## Table of mean nearest-neighbour distance, density and formation energy for crystals that contain aluminium

Using GPAW with LDA, we computed mean nearest-neighbour distance, density and formation energy for 14 crystals that contain aluminium. The values follow.

```
crystal             mean nearest-neighbour distance (Å)  density (g/cm³)  formation energy (eV/atom)
Al2PN (R3m)                                       2.014            2.806                      -0.793
Al7Cu (Cmmm)                                      2.730            3.471                      -0.016
Al2HgS4 (I-4)                                     2.288            4.247                      -0.953
Al2GaAs3 (P3m1)                                   2.438            4.312                      -0.415
TiAl5Rh (P4/mmm)                                  2.553            4.369                      -0.568
YAl2GaN4 (P3m1)                                   1.939            4.582                      -1.318
Al3Ga4As7 (Cm)                                    2.438            4.692                      -0.378
AlGaTeSe (P3m1)                                   2.507            4.772                      -0.445
Al8Cu3Rh (C2)                                     2.474            4.915                      -0.320
AlGa3In2As6 (Cm)                                  2.460            5.302                      -0.289
Zn2AlAgSe4 (I-42m)                                2.414            5.385                      -0.614
SrAl2Ag2 (I4/mmm)                                 2.748            5.655                      -0.282
Al2Ru (I4/mmm)                                    2.565            6.402                      -0.656
Al2CuIr (P-6m2)                                   2.544            9.547                      -0.359
```

Broadly, a crystal with a higher formation energy also has a larger mean nearest-neighbour distance. Compared with Al2Ru, Al3Ga4As7 has a higher formation energy (-0.378 eV/atom, -0.656 eV/atom) and still a smaller mean nearest-neighbour distance (2.438 Å, 2.565 Å). Compared with TiAl5Rh, AlGa3In2As6 too has a higher formation energy (-0.289 eV/atom to -0.568 eV/atom) and yet a smaller mean nearest-neighbour distance (2.460 Å to 2.553 Å).